**A table of bulk modulus and shear modulus for crystals that contain indium**

For 19 crystals that contain indium, bulk modulus and shear modulus were computed with GPAW 26.7.0 at the PBEsol level and are collected below.

| crystal | structure | bulk modulus (GPa) | shear modulus (GPa) |
|---|---|---|---|
| InAuSn2 | P4/mmm | 60.39 | 11 |
| Cs2InAgF6 | Fm-3m | 49.90 | 13 |
| ZnIn2Se4 | P-42m | 39.00 | 20 |
| ZnIn2Se2S2 | Cmm2 | 41.54 | 22 |
| GaIn4Sb5 | Imm2 | 45.38 | 22 |
| AlInSbAs | P3m1 | 54.65 | 26 |
| InCuAg2 | P4/mmm | 112.86 | 26 |
| AlIn2Sb2P | Cm | 54.46 | 27 |
| Al3InSb2As2 | Amm2 | 57.34 | 30 |
| Al2InSbAs2 | Imm2 | 60.58 | 31 |
| InAuPd2 | P-3m1 | 144.44 | 32 |
| AlInAs2 | P-4m2 | 64.42 | 32 |
| AlIn2AsP2 | P3m1 | 68.94 | 34 |
| Ga2InAs3 | I-4m2 | 64.10 | 34 |
| In4Pt | Im-3m | 73.67 | 35 |
| Al2InAs2N | I-4m2 | 86.02 | 36 |
| InCuO2 | R-3m | 136.39 | 37 |
| V2In | I4/mmm | 147.24 | 90 |
| YSc2InN4 | I4/mmm | 187.26 | 122 |

The highest bulk modulus in the table belongs to YSc2InN4 (187.26 GPa), the lowest to ZnIn2Se4 (39.00 GPa). The data show a tendency for shear modulus to be higher where bulk modulus is higher. For InCuAg2 and Ga2InAs3, the trend is reversed: 112.86 GPa against 64.10 GPa in bulk modulus, but 26 GPa against 34 GPa in shear modulus, so the shear modulus of InCuAg2 is lower. The trend is also broken by InAuSn2, whose bulk modulus (60.39 GPa) is higher than that of ZnIn2Se2S2 (41.54 GPa) but whose shear modulus (11 GPa) is lower than the 22 GPa found for ZnIn2Se2S2. Nearly the same bulk modulus (144.44 GPa, 147.24 GPa) does not imply similar shear modulus, as InAuPd2 (32 GPa) and V2In (90 GPa) show.

Calculations of this kind do not show whether all of these crystals can be made, and some exist only on paper.